PBEsol+DMFT calculations in w2dynamics gave the maximum lasting d-shell moment and maximum instantaneous d-shell moment listed here for 10 crystals of space group I4/mmm that contain platinum. The structures were relaxed beforehand with PBEsol, a different method. The calculations assume a paramagnet at 600 K.

\begin{tabular}{lrr}
\hline
crystal & max. lasting moment of a d shell (μB) & max. instantaneous moment of a d shell (μB) \\
\hline
Cr2Pd5Pt & 3.95 & 4.11 \\
Mn4Pt5 & 3.80 & 3.93 \\
MnCo5Pt2 & 3.31 & 3.54 \\
Mn5CoPt2 & 2.48 & 2.99 \\
Fe2CoPt & 2.11 & 2.54 \\
CoPt2 & 1.31 & 1.80 \\
Co4Pt5 & 1.22 & 1.78 \\
CoPtMo2 & 0.29 & 1.76 \\
Co8Pt & 0.75 & 1.62 \\
NiPt2 & 0.35 & 1.06 \\
\hline
\end{tabular}

Cr2Pd5Pt tops the table in maximum instantaneous d-shell moment with 4.11 μB, while NiPt2 is at the bottom with 1.06 μB. On the whole, the maximum lasting d-shell moment is larger where the maximum instantaneous d-shell moment is larger. CoPtMo2 goes against this: its maximum instantaneous d-shell moment is larger than that of Co8Pt (1.76 μB against 1.62 μB), yet its maximum lasting d-shell moment is smaller (0.29 μB against 0.75 μB). The maximum instantaneous d-shell moment averages 3.49 μB among the 3 crystals that contain manganese and 2.10 μB among the rest.